**Results for crystals of space group P4/nmm: lattice parameter c and mean nearest-neighbour distance**

Calculations with PBEsol+D3 in SIESTA yield the lattice parameter c and mean nearest-neighbour distance of the 6 crystals of space group P4/nmm in the table.

\begin{tabular}{lrr}
\hline
crystal & c (Å) & mean nearest-neighbour distance (Å) \\
\hline
BaSnF4 & 10.4202 & 2.3350 \\
LaClO & 6.8192 & 2.6023 \\
BaClF & 7.1639 & 2.7958 \\
BaBrF & 7.3900 & 2.8713 \\
BaIF & 7.8463 & 2.9466 \\
LaTeCl & 8.1881 & 3.0724 \\
\hline
\end{tabular}

No evident pattern links the lattice parameter c to the mean nearest-neighbour distance among these crystals. Of the crystals listed, LaTeCl has the largest mean nearest-neighbour distance, at 3.0724 Å, and BaSnF4 the smallest mean nearest-neighbour distance, at 2.3350 Å.